**A comparison of elastic constant C13 and mean nearest-neighbour distance for crystals of space group P-3m1 that contain sulfur**

In the following table I have gathered the elastic constant C13 and mean nearest-neighbour distance of 8 crystals of space group P-3m1 that contain sulfur, which were obtained from SevenNet-0 calculations carried out in SevenNet.

```
crystal	C13 (GPa)	mean nearest-neighbour distance (Å)
Sr2ZrVS6	19.94	2.56
Ce2TeS2	33.32	2.90
Pb3Se2S	36.28	3.06
Ca6SeSO4	38.16	2.55
SnPb2S3	41.45	2.97
ScGaAu2S4	51.58	2.38
Hf2SN2	106.11	2.26
Zn6SeSO4	107.33	2.26
```

There is a tendency in the table for a larger mean nearest-neighbour distance to go together with a lower elastic constant C13, even if not every crystal fits it. When Pb3Se2S and Sr2ZrVS6 are compared, the tendency is reversed: Pb3Se2S has the larger mean nearest-neighbour distance, 3.06 Å against 2.56 Å, yet its elastic constant C13 is higher, 36.28 GPa against 19.94 GPa.